### Crystals that contain cobalt: degree of spin polarisation near the Fermi level and volume per atom

Here we collect the degree of spin polarisation near the Fermi level and volume per atom of 15 crystals that contain cobalt. Every value was calculated with PBEsol, using VASP 6.6.1.

| crystal | structure | degree of spin polarisation (%) | volume per atom (Å³) |
|---|---|---|---|
| FeCo | Cmm2 | 64.5 | 10.9 |
| CoIrRu | P3m1 | 12.0 | 12.8 |
| FeCoSb4 | P2/m | 8.0 | 19.5 |
| Pr2TiCoO6 | Fm-3m | 100.0 | 11.0 |
| FeCo3 | Cu3Au type | 61.0 | 10.6 |
| Co3InN | Pm-3m | 25.9 | 10.9 |
| LaCo2As2 | I4/mmm | 5.4 | 16.6 |
| Ti3Co3SiGe2 | P-62m | 3.7 | 13.0 |
| CoNiSi | P6_3/mmc | 14.5 | 10.4 |
| CoRhRu | P3m1 | 15.1 | 12.5 |
| Fe2CoAg | Pmmm | 48.2 | 12.5 |
| Ta4CoRu | P4/mmm | 14.5 | 17.9 |
| Fe2Co3Ni3 | Pmmm | 60.2 | 10.6 |
| Mn2FeCo | P4/mmm | 75.0 | 10.9 |
| Fe2CoPt | Pmmm | 54.6 | 12.2 |

Of all the crystals in the table, Pr2TiCoO6 has the highest degree of spin polarisation near the Fermi level at 100.0 %, while Ti3Co3SiGe2 has the lowest degree of spin polarisation near the Fermi level at 3.7 %. On the whole, crystals with a higher degree of spin polarisation near the Fermi level have a smaller volume per atom, though not every pair follows this.

Pr2TiCoO6 goes against this: its degree of spin polarisation near the Fermi level is higher than that of CoNiSi (100.0 % against 14.5 %), yet its volume per atom is larger (11.0 Å³ against 10.4 Å³). On average, the degree of spin polarisation near the Fermi level is 13.9 % for the 3 crystals that contain ruthenium and 43.4 % for the rest.